Calculated lattice parameter a and density for crystals of space group I-43d

We calculate the lattice parameter a and density of 13 crystals of space group I-43d with PET-MAD-S 1.6 in UPET and collect the values in the table below. We obtain the mean atomic mass from the formula, not from the calculations.

| crystal | mean atomic mass (u) | a (Å) | density (g/cm³) |
|---|---|---|---|
| Zr3N4 | 47.10 | 7.6201 | 4.949 |
| Si3N4 | 20.04 | 6.4452 | 3.480 |
| La3Pt3As4 | 130.17 | 9.6049 | 9.757 |
| Si3Sb4 | 81.61 | 9.1904 | 4.888 |
| Si3Bi4O12 | 58.53 | 10.3047 | 6.751 |
| Sn3N4 | 58.88 | 7.4879 | 6.521 |
| La3Pt3Sb4 | 148.90 | 10.0219 | 9.825 |
| La3Pt3Bi4 | 183.79 | 10.1885 | 11.542 |
| Sr4Bi3 | 139.63 | 10.1468 | 6.215 |
| La2C3 | 62.77 | 8.7959 | 6.127 |
| Y3Au3Sb4 | 134.47 | 9.9021 | 9.199 |
| Si3P4 | 29.74 | 8.0587 | 2.642 |
| Sn3As4 | 93.69 | 9.2095 | 5.577 |

- The lattice parameter a ranges from 6.4452 Å for Si3N4 to 10.3047 Å for Si3Bi4O12.
- A larger lattice parameter a tends to go with a higher mean atomic mass.
- Compare Si3Bi4O12 with La3Pt3As4: Si3Bi4O12 has the larger lattice parameter a (10.3047 Å versus 9.6049 Å) but the lower mean atomic mass (58.53 u versus 130.17 u).
- Averaged over the 3 crystals that contain nitrogen, the lattice parameter a is 7.1844 Å. The remaining crystals average 9.5423 Å.
- The lattice parameter a barely separates Si3Bi4O12 (10.3047 Å) from La3Pt3Bi4 (10.1885 Å), while the mean atomic mass does: 58.53 u against 183.79 u.
- La3Pt3As4 9.6049 Å, La3Pt3Sb4 10.0219 Å, La3Pt3Bi4 10.1885 Å: each step moves one element down its group, and each step raises the lattice parameter a.